**Calculated mean nearest-neighbour distance and surface energy for films that contain titanium**

The values of mean nearest-neighbour distance and surface energy shown here for 8 films that contain titanium were obtained from calculations with SevenNet-l3i5+D3(BJ), run in SevenNet 0.13.0.

| crystal | crystal structure | film | mean nearest-neighbour distance (Å) | surface energy (J/m²) |
|---|---|---|---|---|
| ZrTiO4(100) | P2_1 | 9.9 Å | 1.956 | 1.534 |
| HfTiO4(001) | P2_1 | 10.2 Å | 1.932 | 2.711 |
| MgHfTiO5(001) | C2/m | 10.1 Å | 1.923 | 1.845 |
| Ca2Ti2MnO8(110) | C2/m | 5.2 Å | 1.916 | 1.122 |
| MgTiO3(001) | C2/m | 6.4 Å | 1.914 | 0.877 |
| Ti2GeSnO8(001) | Immm | 9.8 Å | 1.900 | 0.929 |
| MgTi2O5(001) | Cmcm | 14.8 Å | 1.864 | 1.408 |
| TiO2(101) | I4_1/amd | 7.0 Å | 1.859 | 0.748 |

Among these crystals, ZrTiO4(100) has the largest mean nearest-neighbour distance, 1.956 Å, and TiO2(101) has the smallest, 1.859 Å. On the whole, surface energy and mean nearest-neighbour distance rise together in this table: where the surface energy is higher, the mean nearest-neighbour distance is mostly larger too. The comparison of MgTi2O5(001) with MgTiO3(001) runs against the tendency: the surface energy of MgTi2O5(001) is higher (1.408 J/m² against 0.877 J/m²), whereas its mean nearest-neighbour distance is smaller (1.864 Å against 1.914 Å).